Elastic constant C33, shear modulus and bulk modulus across crystals of two elements

This table covers 18 crystals of two elements. Their elastic constant C33, shear modulus and bulk modulus were calculated in LAMMPS at the EAM level.

| crystal | C33 (GPa) | shear modulus (GPa) | bulk modulus (GPa) |
|---|---|---|---|
| Ta3W4 (R3) | 428 | 111 | 254.9 |
| Ta4W5 (P-3m1) | 409 | 110 | 248.7 |
| TaMo2 (P4/mmm) | 365 | 100 | 234.5 |
| Ta2Mo (CdI2 type) | 350 | 87 | 218.3 |
| Ta3Mo2 (R-3m) | 349 | 87 | 214.5 |
| Ni3Pd (P4/mmm) | 185 | 60 | 155.1 |
| FeNi2 (P-6m2) | 247 | 54 | 142.2 |
| Cu5Pt (P-3m1) | 237 | 41 | 137.8 |
| Al2Cu (I4/mcm) | 237 | 55 | 134.2 |
| CoCu8 (I4/mmm) | 169 | 51 | 134.2 |
| Ni5Au3 (I4/mmm) | 152 | 38 | 134.2 |
| TaCu5 (P6_322) | 252 | 48 | 132.0 |
| Zr2Ta (P3m1) | 214 | 42 | 130.2 |
| Cu7Au (P-6m2) | 241 | 28 | 117.9 |
| AlAg8 (I4/mmm) | 122 | 30 | 99.9 |
| Mg3Ag13 (P4mm) | 103 | 22 | 88.5 |
| Cu2Pb (I4/mmm) | 106 | 22 | 84.4 |
| Al5Ni (P4/mmm) | 94 | 31 | 80.9 |

In this set, the elastic constant C33 is highest for Ta3W4 (428 GPa) and lowest for Al5Ni (94 GPa). Crystals with a higher elastic constant C33 tend to have a higher bulk modulus as well.

Compare TaCu5 and Ni3Pd: TaCu5 has the higher elastic constant C33, 252 GPa against 185 GPa, yet its bulk modulus of 132.0 GPa is lower than the 155.1 GPa found for Ni3Pd. Averaged over the 7 entries that contain tantalum, the elastic constant C33 is 338 GPa. For the rest it is 172 GPa.